# Calculated mean nearest-neighbour distance and maximum zone-centre phonon frequency without LO shift for crystals of space group Cmmm

Below are mean nearest-neighbour distance and maximum zone-centre phonon frequency without LO shift of 13 crystals of space group Cmmm. We calculated them with SevenNet at the SevenNet-0 level. The column for mean atomic mass comes from the formula alone.

| crystal | mean atomic mass (u) | mean nearest-neighbour distance (Å) | max. phonon at Γ, no LO shift (cm⁻¹) |
|---|---|---|---|
| SiGe2SnO8 | 35 | 1.878 | 809 |
| PtRuO4 | 60 | 1.979 | 647 |
| RbKAl2F8 | 28 | 2.000 | 634 |
| ScNbO4 | 34 | 2.026 | 743 |
| NiAgF4 | 40 | 2.046 | 379 |
| ZrNb2Pb3O9 | 70 | 2.201 | 609 |
| ZrHfN | 95 | 2.241 | 477 |
| ZrHf3N4 | 85 | 2.261 | 490 |
| Al8CuIr2Ru | 64 | 2.531 | 360 |
| RbKAl2Cl8 | 39 | 2.535 | 441 |
| MgZnBr4 | 68 | 2.585 | 277 |
| RbKAl2Br8 | 68 | 2.731 | 370 |
| BaSrAl8 | 44 | 2.838 | 295 |

In this table, the maximum zone-centre phonon frequency without LO shift tends to drop as the mean nearest-neighbour distance rises. ZrHf3N4 and NiAgF4 go against this tendency. ZrHf3N4 has the larger mean nearest-neighbour distance (2.261 Å against 2.046 Å), but its maximum zone-centre phonon frequency without LO shift is higher (490 cm⁻¹ against 379 cm⁻¹). The mean nearest-neighbour distance of ScNbO4 (2.026 Å) is close to that of NiAgF4 (2.046 Å). The maximum zone-centre phonon frequency without LO shift, however, is 743 cm⁻¹ for ScNbO4 and 379 cm⁻¹ for NiAgF4.